Survey of mean nearest-neighbour distance, formation energy and density across crystals of three elements

Listed below are 12 crystals of three elements together with their mean nearest-neighbour distance, formation energy and density, each obtained from a PET-OMAD-S calculation in UPET.

| crystal | mean nearest-neighbour distance (Å) | formation energy (eV/atom) | density (g/cm³) |
|---|---|---|---|
| ZrHfSi2 (P2_1/c) | 2.5775 | −0.9637 | 7.96 |
| LiH2N (Fddd) | 1.2860 | −0.5717 | 1.23 |
| LiLa2Rh2 (P4/mbm) | 2.8898 | −0.5636 | 7.33 |
| Li2CuAs (P6_3/mmc) | 2.4908 | −0.5126 | 4.33 |
| HfTiB2 (R-3m) | 2.2927 | −0.3618 | 8.21 |
| Al2In3P5 (R3m) | 2.4334 | −0.3260 | 3.94 |
| Zr3Si3P8 (P-6) | 2.3594 | −0.2334 | 3.84 |
| GaIn3As4 (P3m1) | 2.5688 | −0.2030 | 5.51 |
| Ga4BAs5 (R3m) | 2.3305 | −0.1340 | 5.30 |
| TaWMo (Fmm2) | 2.7176 | −0.0551 | 15.80 |
| TaAlAg2 (Pccm) | 2.6586 | 0.0543 | 10.56 |
| SiH2Se (P4/mmm) | 1.8565 | 0.1922 | 3.36 |

As a rule, though not without exceptions, the crystals with a higher density are also those with a larger mean nearest-neighbour distance. One departure from the trend involves HfTiB2 and Li2CuAs. The density is 8.21 g/cm³ for HfTiB2 and 4.33 g/cm³ for Li2CuAs, whereas the mean nearest-neighbour distance is 2.2927 Å and 2.4908 Å respectively, so the mean nearest-neighbour distance of HfTiB2 is smaller despite its higher density. Ga4BAs5 and Al2In3P5 also run against the tendency, in that the higher density belongs to Ga4BAs5 (5.30 g/cm³, against 3.94 g/cm³ for Al2In3P5), while the mean nearest-neighbour distance of Ga4BAs5, 2.3305 Å, is smaller than the 2.4334 Å found for Al2In3P5.